Crystals of two elements: density, net spin moment per atom and volume per atom

The table below lists the density, net spin moment per atom and volume per atom of 11 crystals of two elements. All values were calculated with LDA+U in VASP.

```
crystal,structure,density (g/cm³),net moment per atom (μB),volume per atom (Å³)
GdBi,rock salt,10.0,3.51,30.495
GdSb,rock salt,8.1,3.51,28.746
GdAs,rock salt,8.0,3.50,24.005
GdP,rock salt,7.0,3.50,22.298
GdIn3,Cu3Au type,8.9,1.78,23.317
AmO2,fluorite,12.0,1.67,12.733
MnF2,rutile,4.1,1.67,12.501
VCl2,CdI2 type,3.3,1.00,20.683
MoO2,P4_2/mnm,6.2,0.67,11.357
NiO,R-3m,7.5,0.00,8.302
MnO,R-3m,5.7,0.00,10.412
```

Averaged over the 5 crystals that contain gadolinium, the net spin moment per atom was 3.16 μB, compared with 0.83 μB for the remaining crystals. Crystals with a larger volume per atom generally also had a larger net spin moment per atom. This did not hold for VCl2 and MnF2. The volume per atom of VCl2, 20.683 Å³, exceeded that of MnF2, 12.501 Å³, but the net spin moment per atom of VCl2 was smaller, at 1.00 μB against 1.67 μB.